**On the minimum optical phonon frequency, elastic constant C12 and elastic constant C11 of crystals of space group I-4m2 that contain sulfur**

The table that follows gives calculated values of minimum optical phonon frequency, elastic constant C12 and elastic constant C11 for 17 crystals of space group I-4m2 that contain sulfur. All calculations were run in UPET 0.3.1 with PET-OMAD-S.

```
crystal	min. optical phonon at Γ (cm⁻¹)	C12 (GPa)	C11 (GPa)
Be5SeS4	112	27	179.78
Be2CdS3	86	31	135.25
Zn4BeS5	72	34	137.27
Zn2CdS3	61	35	112.94
MgZn2Se2S	60	29	99.50
Zn3TeS2	58	28	116.87
Mg2Zn2CdS5	52	35	101.53
Zn4CdS5	52	36	119.18
Mg5Se4S	47	31	69.98
BeCd2Te2S	47	24	83.79
Zn5Te2SeS2	46	29	106.58
Cd5Se4S	33	33	78.05
Cd7Se2S5	29	37	84.43
MgHg2SeS2	21	36	81.99
ZnHg2SeS2	18	35	90.86
Hg5Se2S3	12	34	78.75
Hg3Te2S	10	25	70.04
```

In this set, knowing the elastic constant C12 of a crystal says little about its minimum optical phonon frequency. Of the crystals listed, 4 contain tellurium. Their mean elastic constant C12 is 26 GPa, against 33 GPa for the remainder. The elastic constant C12 ranges from 24 GPa for BeCd2Te2S to 37 GPa for Cd7Se2S5.

It should be kept in mind that calculations like these cannot tell whether all of the crystals can be made. Several exist only on paper.